## Table of mean nearest-neighbour distance and maximum atomic spin moment for films that contain oxygen

The table lists the mean nearest-neighbour distance and maximum atomic spin moment of 10 films that contain oxygen, calculated with PBE in VASP 6.6.1.

| crystal | crystal structure | film | mean nearest-neighbour distance (Å) | max. spin moment of an atom (μB) |
|---|---|---|---|---|
| KNdO2(11-20) | R-3m | 7.2 Å | 2.3481 | 2.8 |
| MnO(001) | rock salt | 13.3 Å | 2.2217 | 4.4 |
| LiErO2(001) | I4_1/amd | 7.8 Å | 2.2208 | 2.9 |
| Sr2FeO4(001) | I4/mmm | 18.7 Å | 2.1041 | 2.8 |
| Mn2CoO3(110) | – | 9 Å, Co at the surface | 2.0601 | 4.2 |
| MgNiO2(11-20) | R-3m | 4.5 Å | 2.0067 | 1.2 |
| TiCoO3(0001) | R-3 | 9.3 Å | 1.8993 | 2.6 |
| NbVO4(100) | I-4m2 | 5.8 Å | 1.8915 | 1.5 |
| TiNbO4(100) | I-4m2 | 3.9 Å | 1.8853 | 0.0 |
| TiVO4(100) | Cmmm | 6.5 Å | 1.8340 | 1.0 |

The mean nearest-neighbour distance is largest for KNdO2(11-20), at 2.3481 Å, and smallest for TiVO4(100), at 1.8340 Å. Crystals with a larger mean nearest-neighbour distance mostly have a larger maximum atomic spin moment as well. KNdO2(11-20) and Mn2CoO3(110) go against this tendency. KNdO2(11-20) has the larger mean nearest-neighbour distance (2.3481 Å against 2.0601 Å), yet its maximum atomic spin moment is smaller: 2.8 μB against 4.2 μB. TiCoO3(0001) and TiNbO4(100) have nearly the same mean nearest-neighbour distance, 1.8993 Å and 1.8853 Å, but clearly different maximum atomic spin moments: 2.6 μB and 0.0 μB.